Using VASP and PBEsol, the Grüneisen parameter, Fermi velocity and c-axis thermal expansion coefficient at 300 K were calculated for 6 crystals of space group P4/mmm, as listed in the table below.

| crystal | Grüneisen parameter at 300 K | mean Fermi velocity (×10⁵ m/s) | c-axis thermal expansion coefficient at 300 K (×10⁻⁶/K) |
|---|---|---|---|
| TaNbB2 | 1.4 | 5.6 | 4.52 |
| NbRh | 2.3 | 6.2 | 4.85 |
| ZrHfB2 | 1.3 | 6.6 | 5.63 |
| TaMo3 | 1.6 | 6.9 | 5.58 |
| TaW2Mo | 1.6 | 7.9 | 4.70 |
| Hg2Pd | 1.6 | 8.1 | 3.64 |

In this table, the Grüneisen parameter and the Fermi velocity show no clear relation.